For 8 crystals with the cubic perovskite structure that contain hydrogen, bulk modulus and band gap were calculated with PBEsol, using GPAW 26.7.0. The results are tabulated below.

| crystal | bulk modulus (GPa) | band gap (eV) |
|---|---|---|
| KCuH3 | 63 | 0.0 |
| SrCuH3 | 76 | 0.0 |
| LiPbH3 | 46 | 0.0 |
| NaMnH3 | 52 | 0.2 |
| RbMnH3 | 46 | 1.1 |
| CsMnH3 | 42 | 1.2 |
| LiSrH3 | 46 | 1.6 |
| BaLiH3 | 42 | 2.0 |

- As a rule, the band gap is smaller in crystals whose bulk modulus is higher.
- The tendency does not hold for NaMnH3 and LiPbH3. Despite a higher bulk modulus (52 GPa against 46 GPa), NaMnH3 has a larger band gap, 0.2 eV against 0.0 eV.
- The 3 crystals that contain lithium have a mean band gap of 1.2 eV. The others average 0.5 eV.